The following values are calculated, not measured: change in volume per atom and distance to the site's neighbours for 11 point defects in crystals that contain silicon, obtained with PET-OMat-S in UPET 0.3.1.

```
crystal     crystal structure                                           defect  change in volume (%)  mean distance to neighbours (Å)
Si7Sn                    P3m1                       In-doped, cell of 32 atoms                  2.02                            2.548
TiSiO4                 I4_1md                                            25% V                 −0.63                            1.945
NiPtSi2                  P4mm                       Fe-doped, cell of 32 atoms                 −1.74                            2.356
Si11Ge3                   R3m                       As-doped, cell of 42 atoms                  0.32                            2.458
Si3Ge                  P2_1/m                                            25% P                 −1.45                            2.401
HfNiSi2                Pmn2_1                                           25% Pd                  2.73                            2.556
Co2NiSi6               I4/mmm                       Pt-doped, cell of 36 atoms                  2.09                            2.472
PtSi                     Pnma                       Bi-doped, cell of 32 atoms                  4.72                            2.941
SiGe                     P3m1                        B-doped, cell of 32 atoms                 −2.68                            2.152
SiC                       R3m                                          3.12% O                 −0.17                            2.022
Zr2TiPtSi4                 Pm  12.5% As, −2% biaxial strain in the (001) plane                  2.21                            2.817
```

TiSiO4 with 25% V shows the smallest distance to the site's neighbours (1.945 Å), and Bi-doped PtSi the largest (2.941 Å). Crystals with a larger change in volume per atom tend to have a larger distance to the site's neighbours as well, although the trend is not strict. One departure from the trend: TiSiO4 with 25% V has a larger change in volume per atom than Fe-doped NiPtSi2 (−0.63 % versus −1.74 %), while its distance to the site's neighbours is smaller (1.945 Å versus 2.356 Å). Likewise, SiC with 3.12% O has a larger change in volume per atom than Si3Ge with 25% P (−0.17 % compared with −1.45 %), while the distance to the site's neighbours of SiC with 3.12% O, 2.022 Å, is smaller than the 2.401 Å found for Si3Ge with 25% P. A mean distance to the site's neighbours of 2.705 Å is found for the 3 crystals that contain platinum, compared with 2.319 Å for the remainder.